The density of states near the Fermi level, elastic constant C44 and band gap of 12 crystals of space group P-4m2 were computed with r2SCAN. VASP 6.6.1 was used for all runs, and the table shows the results.

```
crystal  DOS within 0.2 eV of the Fermi level (states/eV per atom)  C44 (GPa)  band gap (eV)
Si7C                                                         0.025      92.81            0.0
Ge3Sn                                                        0.027      52.05            0.0
Si3Pb                                                        0.046      54.19            0.0
SiGe2Pb                                                      0.056      41.58            0.0
Ge3C                                                         0.060      93.38            0.0
GaInBi2                                                      0.071      24.31            0.0
Si3C                                                         0.075     127.64            0.0
In2AsN                                                       0.089      40.38            0.0
GeSnPb2                                                      0.172      23.61            0.0
SiPb3                                                        0.217      13.09            0.0
In2BiAs                                                      0.399      25.51            0.0
In2SbN                                                       0.406      22.59            0.0
```

Si3C has the highest elastic constant C44 in the table, 127.64 GPa. SiPb3 has the lowest, 13.09 GPa. In general, a higher density of states near the Fermi level goes with a lower elastic constant C44. An exception to the trend: Si3C has a higher density of states near the Fermi level than Ge3Sn (0.075 states/eV per atom against 0.027 states/eV per atom), but a higher elastic constant C44 (127.64 GPa against 52.05 GPa). Likewise, Ge3C and Si3Pb run against the tendency. For Ge3C, the density of states near the Fermi level is 0.060 states/eV per atom and the elastic constant C44 is 93.38 GPa. For Si3Pb, the values are 0.046 states/eV per atom and 54.19 GPa. So Ge3C has the higher density of states near the Fermi level but the higher elastic constant C44.